# A look at point defects in crystals that contain phosphorus through their substitution energy and distance to the site's neighbours

What follows is a table of 7 point defects in crystals that contain phosphorus. For each, the substitution energy and distance to the site's neighbours come from calculations with PBE, carried out in GPAW.

```
crystal      crystal structure                      defect  substitution energy (eV)  mean distance to neighbours (Å)
AlP                zinc blende  As-doped, cell of 32 atoms                       0.3                             2.46
SrCuP                 P6_3/mmc  Se-doped, cell of 24 atoms                      -0.1                             2.59
MoP2                  P6_3/mmc   V-doped, cell of 24 atoms                       0.1                             2.37
Al2In3As3P2                R3m  Pb-doped, cell of 30 atoms                       1.3                             2.73
Li3PSe4                  I-42m  Pb-doped, cell of 32 atoms                       2.7                             2.93
Al2AsP                     R3m  Te-doped, cell of 28 atoms                       1.2                             2.69
Ca3Ag3BiP2                 P-6  Ge-doped, cell of 27 atoms                       1.2                             2.96
```

As a rule of thumb, the distance to the site's neighbours follows the substitution energy here. A crystal whose substitution energy is higher mostly has a distance to the site's neighbours that is larger. The tendency does not hold everywhere. Compared with Ge-doped Ca3Ag3BiP2, Pb-doped Al2In3As3P2 has a higher substitution energy (1.3 eV against 1.2 eV) but a smaller distance to the site's neighbours (2.73 Å against 2.96 Å). No crystal here exceeds Ge-doped Ca3Ag3BiP2 in distance to the site's neighbours, which reaches 2.96 Å, and none falls below V-doped MoP2, at 2.37 Å.

All defects are treated as neutral, with energies given for atoms exchanged with the pure elements.